Computed substitution energy and change in volume per atom for a set of point defects in crystals that contain silicon

This step of the workflow collects the substitution energy and change in volume per atom of 9 point defects in crystals that contain silicon, each calculated with PET-OMat-S using UPET.

```
crystal,crystal structure,defect,substitution energy (eV),change in volume (%)
Si3N4,P31c,"Se-doped, cell of 28 atoms",7.706,3.411
SrAlSi,P-6m2,"Bi-doped, cell of 24 atoms",0.799,3.283
Si3GeO8,P-4,"Ga-doped, cell of 24 atoms",5.555,1.763
Co2NiSi6,P-3m1,"As-doped, cell of 36 atoms",0.807,0.946
SiC,zinc blende,"Mn-doped, cell of 32 atoms",2.737,0.238
Co3Ni2Si10,Immm,"Fe-doped, cell of 30 atoms",0.526,0.193
AlMoSi,P3_212,"Zn-doped, cell of 27 atoms",1.102,0.081
SrAl2Si2,P-3m1,"Ga-doped, cell of 30 atoms",0.192,0.081
MoSiGe,I4mm,"Ga-doped, cell of 27 atoms",-0.082,-0.036
```

The change in volume per atom mostly follows the substitution energy, so that a higher substitution energy tends to come with a larger change in volume per atom. Bi-doped SrAlSi and Mn-doped SiC are one counterexample. The substitution energy of Mn-doped SiC (2.737 eV) is higher than that of Bi-doped SrAlSi (0.799 eV), but the change in volume per atom of Mn-doped SiC (0.238 %) is smaller than that of Bi-doped SrAlSi (3.283 %). At 7.706 eV, the substitution energy of Se-doped Si3N4 is the highest in this set, while Ga-doped MoSiGe has the lowest substitution energy, -0.082 eV. Defect energies in this workflow are for neutral defects, where atoms are exchanged with the pure elements.